Values: density and volume per atom of 11 crystals of space group F222, obtained from r2SCAN calculations run in VASP. No calculation is needed for the mean atomic mass: the formula gives it.

```
crystal,density (g/cm³),volume per atom (Å³),mean atomic mass (u)
CdHgAs4,6.6,25.7,102
AlIn2Sb2As,6.5,24.6,96
AlGa2Sb2As,6.1,21.9,81
Mg2ZnCd2Ni,6.2,17.8,66
ZrTiSi2Ge2,5.8,16.2,57
ZrNbSi4,5.3,15.5,49
ZrTiSi4,4.5,15.4,42
ZrVSi4,4.8,14.6,42
TiNbSi4,4.9,14.3,42
Ag4SeSO8,5.6,14.2,48
TaVSi4,7.0,13.6,57
```

The largest volume per atom belongs to CdHgAs4 (25.7 Å³), the smallest to TaVSi4 (13.6 Å³). The mean atomic mass mostly rises with the volume per atom: a larger volume per atom tends to come with a higher mean atomic mass.

ZrTiSi4 goes against this: its volume per atom is larger than that of TaVSi4 (15.4 Å³ against 13.6 Å³), yet its mean atomic mass is lower (42 u against 57 u). Mean volume per atom: 24.1 Å³ for the 3 crystals that contain arsenic, 15.2 Å³ for the rest. Such calculations cannot tell whether each of these crystals can be made. Some exist only on paper.